Crystals of space group P3m1: formation energy and volume per atom

The table lists formation energy and volume per atom for 20 crystals of space group P3m1, calculated with PBE+D3(BJ) in VASP 6.6.1.

| crystal | formation energy (eV/atom) | volume per atom (Å³) |
|---|---|---|
| Ti2VMoS8 | -1.1137 | 17.570 |
| TiNbMo2S8 | -1.0953 | 17.819 |
| Nb2VWS8 | -1.0490 | 17.881 |
| NbMo3Se2S6 | -0.9555 | 18.131 |
| ScB5N6 | -0.7754 | 10.509 |
| Al2Ga5InS8 | -0.7464 | 21.940 |
| SnAsF | -0.6809 | 21.403 |
| Nb2W2TeSe7 | -0.6296 | 21.008 |
| VPtSe2S2 | -0.5562 | 19.174 |
| TaMoTe3S | -0.4936 | 23.174 |
| Ga4Te2SeS | -0.4215 | 26.434 |
| Pt4Te3Se4S | -0.3765 | 21.140 |
| MoSnTeSe3 | -0.2902 | 23.500 |
| GaAgSb2Se5 | -0.2782 | 23.279 |
| TaBi2Se3 | -0.2546 | 24.720 |
| PtPI | -0.2139 | 21.083 |
| Bi5AsTe3Se3 | -0.1937 | 29.875 |
| AlGaAu2Se3S | -0.1881 | 22.846 |
| BiSb2Te3 | -0.1454 | 31.971 |
| In2SbAs | -0.0739 | 31.754 |

- In this table, a larger volume per atom usually comes with a higher formation energy.
- The tendency fails for TaMoTe3S compared with PtPI. Its volume per atom is larger (23.174 Å³ against 21.083 Å³), but its formation energy is lower (-0.4936 eV/atom against -0.2139 eV/atom).
- Likewise, Ga4Te2SeS has a larger volume per atom than AlGaAu2Se3S (26.434 Å³ vs. 22.846 Å³), while its formation energy is lower (-0.4215 eV/atom vs. -0.1881 eV/atom).
- The 4 crystals that contain niobium have a mean formation energy of -0.9324 eV/atom, the others one of -0.4251 eV/atom.
- Although SnAsF and PtPI almost match in volume per atom, at 21.403 Å³ and 21.083 Å³, their formation energies differ clearly, at -0.6809 eV/atom and -0.2139 eV/atom.